For 9 crystals that contain carbon, the band gaps were calculated with HSE06+D3(BJ) using VASP 6.6.1, and the results are collected in the table below. The geometries used here are not relaxed with the same method as the properties. They come from an earlier relaxation with r2SCAN+D3(BJ). Of the quantities tabulated, only the mean atomic mass is obtained from the formula rather than calculated.

```
crystal  structure  band gap (eV)  mean atomic mass (u)
SiCN2       Pmn2_1          2.809                    17
Te6H2C7        P-1          0.901                    57
H2Se6C7        P-1          1.692                    37
H2C3S2      P2_1/c          2.217                    15
Se2C          Cmce          2.636                    57
Te2C          Pbcn          1.344                    89
H8SeC9      P2_1/c          3.288                    11
H2C7S6         P-1          1.999                    19
CO2           Cmce          8.371                    15
```

In terms of band gap, CO2 (8.371 eV) and Te6H2C7 (0.901 eV) mark the two ends of the range. The mean atomic mass and the band gap broadly move in opposite directions: entries whose mean atomic mass is higher mostly have a band gap that is smaller. Se2C and H2C7S6 illustrate an exception: the mean atomic mass of Se2C (57 u) is higher than that of H2C7S6 (19 u), but the band gap of Se2C (2.636 eV) is larger than that of H2C7S6 (1.999 eV).